Here we have 7 fluorine-doped crystals, and for each one the table lists the substitution energy, distance to the site's neighbours and change in volume per atom, which we calculated with SevenNet-l3i5+D3(BJ) in SevenNet.

```
crystal     crystal structure                                                               defect  substitution energy (eV)  mean distance to neighbours (Å)  change in volume (%)
SiSn3O8                  Cmmm                                            F-doped, cell of 24 atoms                       0.0                           2.1751                 3.385
ZrTiPb2O6                Pmm2                                            F-doped, cell of 40 atoms                      -0.7                           2.2412                 0.177
MgZnO2                   R-3m                                            F-doped, cell of 32 atoms                       0.7                           2.2496                 2.163
BaSr2Hf3O9             P4/mmm                                            F-doped, cell of 30 atoms                       0.6                           2.2685                 1.004
CdH2O2                  P-3m1  F-doped, −1.6% biaxial strain in the (0001) plane, cell of 30 atoms                      -0.5                           1.5608                 1.080
Sr2ZrHfO6                I4/m                                            F-doped, cell of 30 atoms                       0.8                           2.2419                 1.181
SiO2                   P3_121                                            F-doped, cell of 27 atoms                       2.5                           2.0904                 7.758
```

Among these crystals, F-doped SiO2 has the highest substitution energy, 2.5 eV, while F-doped ZrTiPb2O6 has the lowest, -0.7 eV. There's a tendency here. Where the substitution energy is higher, the change in volume per atom is usually larger as well. If you compare F-doped Sr2ZrHfO6 with F-doped SiSn3O8, it goes against the trend. F-doped Sr2ZrHfO6 has the higher substitution energy (0.8 eV against 0.0 eV), and still its change in volume per atom (1.181 %) is smaller than that of F-doped SiSn3O8 (3.385 %).

The defects are neutral, and their energies are for atoms exchanged with the pure elements.